Each row of the table is one of 6 crystals that contain indium. The columns give the minimum optical phonon frequency and effective hole mass. These are results of AM05 calculations in SIESTA.

| crystal | min. optical phonon at Γ (cm⁻¹) | hole mass (mₑ) |
|---|---|---|
| InBN2 (P3m1) | 184.7 | 0.4 |
| AlIn2P3 (Imm2) | 68.6 | 0.2 |
| AlIn2As3 (Imm2) | 55.6 | 0.1 |
| InP (wurtzite) | 52.1 | 0.1 |
| CaIn2Te4 (I-4) | 50.0 | 1.1 |
| Sc2GaInS6 (P-3m1) | 28.3 | 0.2 |

Compare the effective hole mass with the minimum optical phonon frequency. No clear pattern appears.